Computed formation energy, density and lattice parameter a, crystals of space group Pm-3n

For 12 crystals of space group Pm-3n, the table gives the formation energy, density and lattice parameter a as calculated with SevenNet-0 in SevenNet. The mean atomic mass is not a calculated result. It follows from the formula.

```
crystal  formation energy (eV/atom)  mean atomic mass (u)  density (g/cm³)   a (Å)
Nb3Au                       -0.0914                 118.9           10.869  5.2578
Co3As                        0.0497                  62.9            9.078  4.5159
Cr3Si                       -0.4415                  46.0            6.630  4.5178
Nb3Sb                       -0.2341                 100.1            8.871  5.3124
Mn3As                       -0.0562                  59.9            8.475  4.5459
V3Pb                         0.2647                  90.0            9.412  5.0270
V3Au                        -0.0399                  87.4            9.992  4.8807
MgO                         -2.5906                  20.2            2.232  5.6457
V3Si                        -0.4696                  45.2            5.758  4.7080
V3Sn                        -0.0628                  67.9            7.376  4.9631
Cu3As                        0.0908                  66.4            8.277  4.7408
V3Ge                        -0.3379                  56.4            6.912  4.7670
```

At the top of the range for formation energy stands V3Pb with 0.2647 eV/atom. At the bottom stands MgO with -2.5906 eV/atom. In most cases, a higher formation energy goes together with a higher density. The tendency does not hold for Cu3As and Nb3Au. With 0.0908 eV/atom against -0.0914 eV/atom, Cu3As has the higher formation energy, yet its density (8.277 g/cm³) is lower than that of Nb3Au (10.869 g/cm³). Along V3Si -0.4696 eV/atom, V3Ge -0.3379 eV/atom, V3Sn -0.0628 eV/atom, V3Pb 0.2647 eV/atom, where one element moves down its group, the formation energy rises step by step.